We calculated the elastic constant C13 and elastic constant C11 of 9 crystals of space group P-4m2 that contain selenium with PBE, using VASP 6.6.1, and list them in the following table.

\begin{tabular}{lrr}
\hline
crystal & C13 (GPa) & C11 (GPa) \\
\hline
Cd2TeSe & 34.0 & 63.6 \\
MgHgSe2 & 37.5 & 69.8 \\
Cd2SeS & 43.2 & 76.0 \\
Mg2SeS & 43.6 & 80.5 \\
ZnCdSe2 & 42.1 & 81.2 \\
Zn2TeSe & 38.7 & 87.6 \\
Zn4TeSeS2 & 45.6 & 104.9 \\
Zn2SeS & 50.8 & 111.9 \\
Cu2SeO & 85.4 & 114.9 \\
\hline
\end{tabular}

Values of elastic constant C11 range from 63.6 GPa for Cd2TeSe to 114.9 GPa for Cu2SeO. A higher elastic constant C11 mostly goes with a higher elastic constant C13, though not in every case.

The trend does not hold for Zn2TeSe and Cd2SeS, among others: Zn2TeSe has the higher elastic constant C11 of the two (87.6 GPa against 76.0 GPa) but a lower elastic constant C13 (38.7 GPa against 43.2 GPa). For the 3 crystals that contain cadmium, the mean elastic constant C11 comes to 73.6 GPa. The other crystals average 94.9 GPa.